### Table of estimated Vickers hardness, elastic constant C12 and elastic constant C44 for crystals of space group P-4m2

For 10 crystals of space group P-4m2, I computed the estimated Vickers hardness, elastic constant C12 and elastic constant C44 with UPET at the PET-MAD-S 1.6+D3(BJ) level, and the results are collected in the following table.

<table>
<tr><th>crystal</th><th>estimated Vickers hardness (GPa)</th><th>C12 (GPa)</th><th>C44 (GPa)</th></tr>
<tr><td>GaInP2</td><td>6.0</td><td>28.9</td><td>52.8</td></tr>
<tr><td>B2PN</td><td>31.1</td><td>68.7</td><td>244.4</td></tr>
<tr><td>In4SbAsP2</td><td>3.8</td><td>29.5</td><td>34.9</td></tr>
<tr><td>GaInAs2</td><td>4.8</td><td>24.4</td><td>42.8</td></tr>
<tr><td>GaBN2</td><td>27.1</td><td>62.8</td><td>204.5</td></tr>
<tr><td>GaIn5P6</td><td>5.0</td><td>30.0</td><td>44.9</td></tr>
<tr><td>GaIn5Sb6</td><td>3.4</td><td>19.5</td><td>30.6</td></tr>
<tr><td>In2SbP</td><td>3.6</td><td>26.9</td><td>32.0</td></tr>
<tr><td>Al2SbAs</td><td>5.0</td><td>23.9</td><td>44.5</td></tr>
<tr><td>GaIn2As2P</td><td>4.9</td><td>27.4</td><td>43.0</td></tr>
</table>

The elastic constant C12 is highest for B2PN and lowest for GaIn5Sb6, with values of 68.7 GPa and 19.5 GPa. Where one crystal has a higher elastic constant C44 than another, its elastic constant C12 is in most cases higher too. The tendency does not hold for Al2SbAs and In4SbAsP2. The elastic constant C44 is 44.5 GPa for Al2SbAs and 34.9 GPa for In4SbAsP2, so it is higher for Al2SbAs, whereas the elastic constant C12 of Al2SbAs (23.9 GPa) is lower than that of In4SbAsP2 (29.5 GPa). Crystals that contain indium, of which there are 7, average 26.7 GPa in elastic constant C12, while the others average 51.8 GPa.